### Computed values for crystals with the zinc-blende structure: longitudinal speed of sound and lattice parameter a

For 14 crystals with the zinc-blende structure, the longitudinal speed of sound and lattice parameter a were calculated with PET-OMat-S+D3(BJ) using UPET, and the results are collected in the following table.

| crystal | longitudinal speed of sound (km/s) | a (Å) |
|---|---|---|
| HgS | 3.2 | 5.920 |
| AlSb | 4.6 | 6.154 |
| CdTe | 3.0 | 6.525 |
| GaAs | 4.8 | 5.685 |
| CdSe | 3.5 | 6.123 |
| GaP | 6.0 | 5.445 |
| BP | 11.0 | 4.502 |
| HgTe | 2.8 | 6.553 |
| InSb | 3.1 | 6.554 |
| ZnS | 5.4 | 5.379 |
| MgS | 6.3 | 5.625 |
| GaN | 7.3 | 4.516 |
| BN | 15.7 | 3.604 |
| CdS | 4.1 | 5.863 |

- Crystals with a larger lattice parameter a tend to have a lower longitudinal speed of sound, although the relation is not strict.
- A case that does not fit is that of AlSb and HgS. The lattice parameter a is 6.154 Å for AlSb and 5.920 Å for HgS, and the longitudinal speed of sound is 4.6 km/s and 3.2 km/s, so the crystal with the larger lattice parameter a here has the higher longitudinal speed of sound.
- Another case that runs against the tendency involves MgS and ZnS. The lattice parameter a is larger for MgS, at 5.625 Å, than for ZnS, at 5.379 Å, whereas the longitudinal speed of sound is higher for MgS (6.3 km/s) than for ZnS (5.4 km/s).
- The longitudinal speed of sound ranges from 2.8 km/s for HgTe to 15.7 km/s for BN.
- The series CdS 4.1 km/s, CdSe 3.5 km/s, CdTe 3.0 km/s differs only in one element, taken from successive rows of the same group, and its longitudinal speed of sound decreases throughout.